Films with (11-20) faces that contain oxygen with their computed minimum direct gap, electron affinity and ionisation energy

Listed are 11 films with (11-20) faces that contain oxygen together with their minimum direct gap, electron affinity and ionisation energy. The numbers come from calculations with SCAN, run in VASP. The geometries used here come from an earlier relaxation with PBE, not with the method that produced the tabulated values.

```
crystal           crystal structure                    film  minimum direct gap (eV)  electron affinity (eV)  ionisation energy (eV)
Cs6IClO2(11-20)               P-6m2                  16.2 Å                     1.61                   0.683                    2.30
LaCuSO(11-20)                 P-6m2                   8.0 Å                     2.23                   1.413                    3.44
LaLuO3(11-20)                     –  8 Å, La at the surface                     3.57                   1.081                    4.39
LaLu2YO6(11-20)                   –   8 Å, Y at the surface                     3.35                   1.545                    4.67
RhAgO2(11-20)                  R-3m                   6.2 Å                     0.53                   4.289                    4.71
LaLu2ScO6(11-20)                  –  8 Å, Sc at the surface                     3.34                   2.028                    5.19
Mg2ZnCdO4(11-20)               P3m1                   8.4 Å                     1.79                   4.082                    5.87
MgAlGaO4(11-20)                 R3m                   6.3 Å                     2.95                   3.507                    6.46
YAlO3(11-20)                   R-3c                  10.6 Å                     4.56                   2.224                    6.77
KBrO3(11-20)                    R3m                   9.1 Å                     4.64                   2.278                    6.89
LaLu2AlO6(11-20)                  –  8 Å, Al at the surface                     4.18                   2.869                    7.05
```

- Crystals with a higher ionisation energy tend to have a larger electron affinity as well, though the trend has exceptions.
- Compare YAlO3(11-20) with RhAgO2(11-20). The ionisation energy is 6.77 eV for YAlO3(11-20) and 4.71 eV for RhAgO2(11-20), so YAlO3(11-20) has the higher ionisation energy. Even so, its electron affinity is smaller: 2.224 eV against 4.289 eV.
- There is also an exception in KBrO3(11-20) relative to Mg2ZnCdO4(11-20). Its ionisation energy of 6.89 eV is higher than the 5.87 eV of Mg2ZnCdO4(11-20), but its electron affinity of 2.278 eV is smaller than Mg2ZnCdO4(11-20)'s 4.082 eV.